# Comparison of crystals of two elements by band gaps

The 9 crystals of two elements in the table were treated with r2SCAN+SOC in the unnamed plane-wave code, and their band gaps are given as calculated. The column of mean atomic mass is fixed by the composition and does not depend on the calculations.

```
crystal     structure  mean atomic mass (u)  band gap (eV)
CoSb3    skutterudite                 106.1           0.45
LaZn        CsCl type                 102.1           0.00
SbAs              R3m                  98.3           0.00
LaBr3          P6_3/m                  94.7           3.39
RuAs2            Pnnm                  83.6           0.59
WS2          P6_3/mmc                  82.7           1.20
NiBr2            R-3m                  72.8           1.61
Rb2S     antifluorite                  67.7           2.46
GeO2           rutile                  34.9           2.63
```

Ordered by band gap, the crystals fall roughly into the reverse order of mean atomic mass. LaBr3 is an exception: its band gap is larger than that of NiBr2 (3.39 eV against 1.61 eV), yet its mean atomic mass is higher (94.7 u against 72.8 u).